Calculated elastic constant C11, shear modulus and elastic constant C12 for crystals that contain nitrogen

Here are calculated values for 10 crystals that contain nitrogen, covering elastic constant C11, shear modulus and elastic constant C12, obtained with MACE-MPA-0 using MACE 0.3.16. The mean atomic mass given in the table is derived from the formula alone.

| crystal | C11 (GPa) | shear modulus (GPa) | C12 (GPa) | mean atomic mass (u) |
|---|---|---|---|---|
| Zr2CN (P4/mmm) | 496.28 | 179.74 | 152 | 52 |
| Ti5NbC3N3 (P3m1) | 540.38 | 184.83 | 174 | 34 |
| ZnSiN2 (P-6m2) | 246.24 | 74.12 | 183 | 30 |
| In4PN3 (P-43m) | 138.00 | 37.30 | 93 | 67 |
| Li5ZrAs2N (P4/mmm) | 112.04 | 40.80 | 29 | 32 |
| Ti5C2N3 (I4/mmm) | 518.55 | 192.62 | 174 | 31 |
| Ga3AsPN (P3m1) | 120.21 | 34.22 | 57 | 55 |
| Nb2VCN2 (P-3m1) | 444.65 | 132.86 | 202 | 46 |
| YGaN2 (P3m1) | 136.85 | 35.28 | 70 | 47 |
| HfTi3N4 (Pm-3m) | 531.43 | 149.26 | 124 | 47 |

Looking at the elastic constant C12, the extremes are Nb2VCN2 at 202 GPa and Li5ZrAs2N at 29 GPa. On the whole, a higher elastic constant C11 goes along with a higher elastic constant C12 in this set. The trend breaks for HfTi3N4 relative to ZnSiN2, where a higher elastic constant C11 (531.43 GPa rather than 246.24 GPa) comes with an elastic constant C12 that is lower, namely 124 GPa rather than 183 GPa. The 4 crystals that contain carbon have a mean elastic constant C12 of 176 GPa, against 93 GPa for the rest.